## Crystals of two elements, calculated shear modulus and longitudinal speed of sound

The table lists the shear modulus and longitudinal speed of sound of 9 crystals of two elements, calculated with SevenNet-l3i5+D3(BJ) in SevenNet.

```
crystal           shear modulus (GPa)  longitudinal speed of sound (km/s)
P2O3 (Fd-3m)                      4.2                                 2.5
Sb2Te3 (R-3m)                    16.9                                 3.1
CdTe (wurtzite)                  10.3                                 3.1
SrTe (rock salt)                 16.4                                 3.5
SrO (rock salt)                  57.5                                 5.7
HfO2 (Pca2_1)                   108.5                                 5.9
SiO2 (P3_221)                    41.7                                 5.9
ZnO (rock salt)                  66.1                                 6.3
SiC (wurtzite)                  122.7                                10.9
```

In most cases, a higher shear modulus goes with a higher longitudinal speed of sound. The tendency does not hold for Sb2Te3 and SrTe. Although Sb2Te3 has the higher shear modulus, 16.9 GPa compared with 16.4 GPa, its longitudinal speed of sound of 3.1 km/s is lower than the 3.5 km/s of SrTe. SiC shows the highest longitudinal speed of sound, 10.9 km/s, while P2O3 shows the lowest longitudinal speed of sound, 2.5 km/s.